## Calculated volume per atom and density for crystals of space group I4/mcm

Listed below are 8 crystals of space group I4/mcm together with their volume per atom and density. The values come from PBEsol calculations performed in the unnamed code. The mean atomic mass column follows from the formula of each crystal and is included for reference.

| crystal | volume per atom (Å³) | mean atomic mass (u) | density (g/cm³) |
|---|---|---|---|
| MgO2 | 8.6 | 18.77 | 3.62 |
| CoSi2 | 11.8 | 38.37 | 5.39 |
| Fe2B | 8.6 | 40.83 | 7.88 |
| V5Si3 | 12.7 | 42.37 | 5.55 |
| BaZrO3 | 14.6 | 55.31 | 6.30 |
| Zr2Ni | 17.7 | 80.38 | 7.54 |
| Hf2Si | 18.2 | 128.35 | 11.73 |
| Bi | 38.4 | 208.98 | 9.04 |

Crystals with a higher mean atomic mass tend to have a higher density as well, although the trend is not without exceptions. The trend does not hold for BaZrO3 and Fe2B. Although the mean atomic mass of BaZrO3 is higher (55.31 u compared with 40.83 u), its density of 6.30 g/cm³ is lower than the 7.88 g/cm³ of Fe2B.

The lower density of BaZrO3 compared with Fe2B, despite its heavier atoms, follows from the volume per atom: 14.6 Å³ for BaZrO3 against 8.6 Å³ for Fe2B. As density equals mean atomic mass over volume per atom, this fully explains the result. Among the crystals listed, Hf2Si has the highest density, at 11.73 g/cm³, while MgO2 has the lowest, at 3.62 g/cm³.